# Calculated gap between filled and empty levels and maximum shift of a host atom of point defects in crystals that contain hafnium

Below are the gap between filled and empty levels and maximum shift of a host atom of 7 point defects in crystals that contain hafnium, obtained from PBEsol calculations in VASP 6.6.1.

```
crystal    crystal structure                                             defect  gap between filled and empty levels (eV)  max. shift of a host atom (Å)
ZrHfGe2O8                I-4                   H interstitial, cell of 25 atoms                                       0.0                           0.27
ZrHf2TiO8              P-42m                  Ti interstitial, cell of 25 atoms                                       0.7                           0.12
HfTiO4                    Pc                       Ti vacancy, cell of 23 atoms                                       0.0                           0.44
Zr3HfO8                P-4m2         Zr vacancy (site 1 of 2), cell of 47 atoms                                       0.1                           0.18
HfSi2N4                  R3m  Si-on-Hf antisite (4-fold site), cell of 28 atoms                                       2.1                           0.24
ZrHfTi2O8                 P2  Hf-on-Ti antisite (site 2 of 2), cell of 24 atoms                                       3.3                           0.12
Hf2GeSnO8               Cmmm                   H interstitial, cell of 25 atoms                                       0.0                           0.28
```

The maximum shift of a host atom broadly decreases as the gap between filled and empty levels increases across the table. The Si-on-Hf antisite in HfSi2N4 is an exception: its gap between filled and empty levels is larger than that of the Ti interstitial in ZrHf2TiO8 (2.1 eV against 0.7 eV), yet its maximum shift of a host atom is larger (0.24 Å against 0.12 Å).